The following table gives calculated mean nearest-neighbour distance and in-plane Young's modulus for 10 single layers. The calculations used CHGNet 0.3.0 and were carried out in the chgnet package.

| crystal | mean nearest-neighbour distance (Å) | in-plane Young's modulus (N/m) |
|---|---|---|
| KF | 2.66 | 25 |
| MoSe2 | 2.55 | 82 |
| Hf2TeSe3 | 2.70 | 22 |
| GaS | 2.36 | 38 |
| WS2 | 2.41 | 75 |
| Hf3TeSe2S3 | 2.59 | 29 |
| ZrSnP2Cl2 | 2.51 | 13 |
| WSeS | 2.46 | 64 |
| ZrTe2 | 2.92 | 15 |
| SnO2 | 2.13 | 93 |

In most rows, a higher in-plane Young's modulus is paired with a smaller mean nearest-neighbour distance. Treat this as a tendency, not a rule. A counterexample: KF (in-plane Young's modulus 25 N/m, mean nearest-neighbour distance 2.66 Å) and ZrSnP2Cl2 (in-plane Young's modulus 13 N/m, mean nearest-neighbour distance 2.51 Å). The in-plane Young's modulus of KF is higher, yet its mean nearest-neighbour distance is larger. Of the crystals listed, ZrTe2 has the largest mean nearest-neighbour distance (2.92 Å) and SnO2 has the smallest mean nearest-neighbour distance (2.13 Å).